Calculated values of the work function, mean nearest-neighbour distance and density of states near the Fermi level are reported for 13 films that contain germanium. All calculations were performed with GPAW 26.7.0 at the LDA level.

```
crystal         crystal structure                     film  work function (eV)  mean nearest-neighbour distance (Å)  DOS within 0.2 eV of the Fermi level (states/eV per atom)
SrLaGe4(11-20)             P6/mmm                    8.7 Å                3.71                                 2.73                                                       0.51
PtMo2Ge(001)                    –  10 Å, Ge at the surface                4.88                                 2.71                                                       0.70
HfGe2(001)                   Cmcm                    3.7 Å                4.53                                 2.59                                                       0.76
TiSiGe(010)                  Fdd2                   10.7 Å                4.12                                 2.55                                                       0.64
WSiGe(001)                   Cmcm                    9.2 Å                4.63                                 2.53                                                       0.60
MnPdGe(10-10)               P-62m                    4.0 Å                4.81                                 2.52                                                       0.69
ZrTiSi3Ge(100)                 C2                    4.3 Å                4.24                                 2.48                                                       0.53
PtGe(001)                    Pnma                   12.1 Å                4.84                                 2.46                                                       0.35
PtIrGe2(100)               Pmn2_1                    7.3 Å                5.01                                 2.42                                                       0.57
NiGe(100)                    Pnma                    5.2 Å                4.73                                 2.30                                                       0.52
Si3Ge2C(11-20)               P3m1                    7.2 Å                4.88                                 2.12                                                       0.22
SiGe2C(11-20)                 R3m                    8.8 Å                4.71                                 2.06                                                       0.31
Si2GeC(11-20)                 R3m                    6.6 Å                4.72                                 1.99                                                       0.33
```

Crystals with a higher density of states near the Fermi level tend to show a larger mean nearest-neighbour distance as well. One counterexample is found in MnPdGe(10-10), whose density of states near the Fermi level is higher than that of SrLaGe4(11-20) (0.69 states/eV per atom against 0.51 states/eV per atom) while its mean nearest-neighbour distance is smaller (2.52 Å against 2.73 Å). With 2.73 Å, the mean nearest-neighbour distance of SrLaGe4(11-20) is the largest in the set. The smallest mean nearest-neighbour distance, 1.99 Å, is calculated for Si2GeC(11-20).